In this example, VASP 6.6.1 and PBEsol were used to calculate the band gap and mean nearest-neighbour distance for 9 crystals that contain caesium, and the results are collected in the table below.

```
crystal              band gap (eV)  mean nearest-neighbour distance (Å)
Cs2GaCuCl6 (Fm-3m)           0.000                               2.6527
Cs2CoAgF6 (Fm-3m)            0.000                               2.2158
Cs2PdC2 (P-3m1)              1.598                               2.2154
CsKH2 (R-3m)                 2.281                               2.9185
CsPbCl3 (Pnma)               3.178                               2.9422
CsRbLiInCl6 (R3m)            3.338                               2.7309
CsRbYTlCl6 (F-43m)           3.872                               2.9133
Cs3KIBrCl2 (P4/mmm)          4.083                               3.4798
Cs3RbF4 (Im-3m)              6.051                               3.0683
```

One trend stands out: when the band gap is larger, the mean nearest-neighbour distance is in most cases larger too. Looking closely, CsRbLiInCl6 and CsKH2 do not fit the pattern. The band gap is 3.338 eV for CsRbLiInCl6 and 2.281 eV for CsKH2, while the mean nearest-neighbour distance is 2.7309 Å for CsRbLiInCl6 and 2.9185 Å for CsKH2, so the mean nearest-neighbour distance of CsRbLiInCl6 is smaller. Here is another way to group the data. Taking only the 3 crystals that contain rubidium, the mean band gap is 4.420 eV. All the others give 1.857 eV.